For 12 silicon vacancies in crystals that contain silicon, the following table gives the maximum shift of a host atom, density of states near the Fermi level and defect formation energy as calculated with PBEsol in Quantum ESPRESSO 7.5.

```
crystal	crystal structure	defect	max. shift of a host atom (Å)	DOS within 0.4 eV of the Fermi level (states/eV per atom)	defect formation energy (eV)
CoNiSi4	P4/mmm	Si vacancy, cell of 23 atoms	0.05	0.3	2.4
TaAlSiC	R3m	Si vacancy, cell of 27 atoms	0.12	0.3	1.9
Zr3Cu4Si2	P-62m	Si vacancy, cell of 26 atoms	0.06	0.5	3.6
ZrTiSi2	Pmn2_1	Si vacancy (next to 2 Si, 4 Ti and 3 Zr), cell of 31 atoms	0.10	0.5	3.1
TiSiGeC	P3m1	Si vacancy, cell of 35 atoms	0.41	0.2	2.2
BaSi	Cmcm	Si vacancy, cell of 27 atoms	0.16	0.5	1.7
W3Si4Ge2	Fmm2	Si vacancy (next to 5 Si and 5 W), cell of 26 atoms	0.17	0.3	2.8
Si2GeC	Pmm2	Si vacancy (next to 2 C), cell of 31 atoms	0.65	0.2	1.5
ZrCo2Si2	I4/mmm	Si vacancy, cell of 24 atoms	0.19	0.7	3.9
Si3C	P-4m2	Si vacancy (next to 2 C), cell of 31 atoms	0.52	0.2	0.8
V3Si	Pm-3n	Si vacancy, cell of 31 atoms	0.03	1.3	5.3
Si3Ge2C	I-4m2	Si vacancy (next to 2 Ge and 2 Si), cell of 29 atoms	0.52	0.1	0.9
```

The defect formation energy is highest for the Si vacancy in V3Si, at 5.3 eV, and lowest for the Si vacancy in Si3C, at 0.8 eV. Crystals with a higher density of states near the Fermi level tend to have a higher defect formation energy as well, though the relation is not strict. An exception is the Si vacancy in BaSi: its density of states near the Fermi level of 0.5 states/eV per atom is higher than that of the Si vacancy in CoNiSi4 (0.3 states/eV per atom), while its defect formation energy of 1.7 eV is lower than that of the Si vacancy in CoNiSi4 (2.4 eV). Of the crystals in the table, 5 contain carbon. Their mean defect formation energy is 1.5 eV, that of the others 3.3 eV. The energies given are for neutral defects whose atoms are exchanged with the pure elements.